The table lists the mean nearest-neighbour distance and longitudinal speed of sound of 9 crystals of space group P-4m2, calculated with PBE in VASP.

```
crystal     mean nearest-neighbour distance (Å)  longitudinal speed of sound (km/s)
ZnCuO2                                    1.989                                 5.5
Ge3C                                      2.189                                 5.6
Ga2PN                                     2.128                                 6.4
Si3Sn                                     2.454                                 6.1
Li2ZnCdAs2                                2.647                                 4.4
AlGa3Sb4                                  2.692                                 4.1
GaAlN2                                    1.923                                 8.5
YGaN2                                     2.091                                 5.8
KNa3Te2                                   3.258                                 3.1
```

KNa3Te2 has the largest mean nearest-neighbour distance in the table, at 3.258 Å, and GaAlN2 the smallest, at 1.923 Å. Crystals with a higher longitudinal speed of sound mostly have a smaller mean nearest-neighbour distance. Compare Si3Sn and ZnCuO2. The longitudinal speed of sound of Si3Sn is higher, 6.1 km/s against 5.5 km/s, yet its mean nearest-neighbour distance of 2.454 Å is larger than the 1.989 Å of ZnCuO2.